Calculations with PBEsol in VASP 6.6.1 provided the density, volume per atom and formation energy of 11 crystals that contain boron, which are presented in the following table. The column for mean atomic mass is derived from the chemical formulae rather than from the calculations.

| crystal | structure | density (g/cm³) | volume per atom (Å³) | mean atomic mass (u) | formation energy (eV/atom) |
|---|---|---|---|---|---|
| In4B4Bi5As3 | Pmm2 | 7.4 | 25.0 | 111 | 0.460 |
| CaZrPd6B | P4mm | 9.3 | 15.4 | 87 | −0.672 |
| Ga3InB2As6 | P3m1 | 5.4 | 20.4 | 66 | 0.042 |
| Al3B2As2P3 | R3m | 3.2 | 17.7 | 35 | −0.184 |
| MnCoNi2B4 | Pm | 7.3 | 7.8 | 34 | −0.422 |
| CrB | Cmcm | 6.4 | 8.1 | 31 | −0.575 |
| ScGaBN3 | P3m1 | 4.4 | 10.4 | 28 | −0.730 |
| InB5N6 | Cm | 4.5 | 7.8 | 21 | −0.814 |
| B7SbN6 | I-4m2 | 4.5 | 7.5 | 20 | −0.802 |
| B8AsP3N4 | R3m | 3.6 | 8.9 | 19 | −0.242 |
| Al5BN6 | P3m1 | 3.3 | 9.7 | 19 | −1.309 |

In4B4Bi5As3 shows the highest formation energy in the set, 0.460 eV/atom, while the lowest formation energy, −1.309 eV/atom, is found for Al5BN6. On the whole, a higher formation energy is accompanied by a higher mean atomic mass. One departure from the trend concerns B8AsP3N4 and ScGaBN3. With −0.242 eV/atom against −0.730 eV/atom, B8AsP3N4 has the higher formation energy, but its mean atomic mass (19 u) is lower than that of ScGaBN3 (28 u). Taking separately the 4 crystals that contain arsenic, one finds a mean formation energy of 0.019 eV/atom for them and of −0.761 eV/atom for the rest. Calculations of this kind do not establish whether all of these crystals can be made, and some of them exist only on paper.